### Mean nearest-neighbour distance, bulk modulus and minimum optical phonon frequency of crystals of three elements

SevenNet 0.13.0 was used with SevenNet-0 for all entries. The table holds mean nearest-neighbour distance, bulk modulus and minimum optical phonon frequency. It covers 13 crystals of three elements.

```
crystal    structure  mean nearest-neighbour distance (Å)  bulk modulus (GPa)  min. optical phonon at Γ (cm⁻¹)
ZrMo3N4        P-3m1                                2.197              336.91                            73.71
Hf2TiC3       I4/mmm                                2.239              262.05                           112.01
ZrGeO4        P4/nbm                                1.878              223.39                           129.74
TiTaW2          P2/m                                2.740              214.88                            62.54
ZrSi3C4         P3m1                                1.915              199.19                            81.92
Co2NiAg         P4mm                                2.472              131.25                            94.77
NiCu2Sn       P2_1/m                                2.602              127.63                            67.64
Al5Co3Ru2      P-6m2                                2.592              112.10                            36.47
Ga6AsN5         P31m                                2.021              107.44                            94.29
PdRuGe2         P2_1                                2.491               94.54                            54.39
AlIn5P6           Pm                                2.510               59.03                            57.38
Rb4AsF          R-3m                                3.023               18.01                          -119.36
Cs2ClF          R-3m                                3.221               16.78                            39.99
```

The top value of the bulk modulus belongs to ZrMo3N4: 336.91 GPa. The bottom value belongs to Cs2ClF: 16.78 GPa. The bulk modulus and the minimum optical phonon frequency tend to rise together. A higher bulk modulus usually comes with a higher minimum optical phonon frequency. Some crystals may not follow. TiTaW2 and Ga6AsN5 break this trend. TiTaW2 has the higher bulk modulus of the two, 214.88 GPa against 107.44 GPa. Yet its minimum optical phonon frequency is lower: 62.54 cm⁻¹ against 94.29 cm⁻¹. Averages help here. The 3 crystals that contain zirconium reach a mean bulk modulus of 253.16 GPa. The rest give a mean of 114.37 GPa. Look at the negative entries in this table. A negative frequency here stands for an imaginary one. An imaginary frequency means the structure is not stable in this form.